# The entropy at 298 K and Poisson's ratio of crystals that contain nitrogen

For 13 crystals that contain nitrogen, the entropy at 298 K and Poisson's ratio were calculated with PBEsol, using Quantum ESPRESSO. The results are collected in the table that follows.

| crystal | entropy at 298 K (J/(K·mol of atoms)) | Poisson's ratio |
|---|---|---|
| WN (WC type) | 24 | 0.3077 |
| CdGeN2 (R3m) | 22 | 0.3423 |
| CdGeN2 (R-3m) | 22 | 0.3092 |
| Li4Zn4PN3 (P-43m) | 21 | 0.2520 |
| ZnGeN2 (R-3m) | 20 | 0.2970 |
| Zr2HfN3 (I4/mmm) | 20 | 0.2507 |
| HfTiN2 (P4/mmm) | 19 | 0.2351 |
| ScHfN2 (P4/mmm) | 17 | 0.2029 |
| TaN (WC type) | 17 | 0.2147 |
| NbN (NiAs type) | 15 | 0.2583 |
| GaAlN2 (R-3m) | 15 | 0.2086 |
| AlN (rock salt) | 10 | 0.1591 |
| B2PN (Cm) | 8 | 0.1628 |

Read row by row, the table suggests that the entropy at 298 K mostly follows the Poisson's ratio upward. One departure from the rule concerns NbN and HfTiN2. Although NbN has the higher Poisson's ratio (0.2583, compared with 0.2351), its entropy at 298 K of 15 J/(K·mol of atoms) is lower than the 19 J/(K·mol of atoms) of HfTiN2. The 3 crystals that contain germanium have a mean entropy at 298 K of 21 J/(K·mol of atoms), the others one of 17 J/(K·mol of atoms).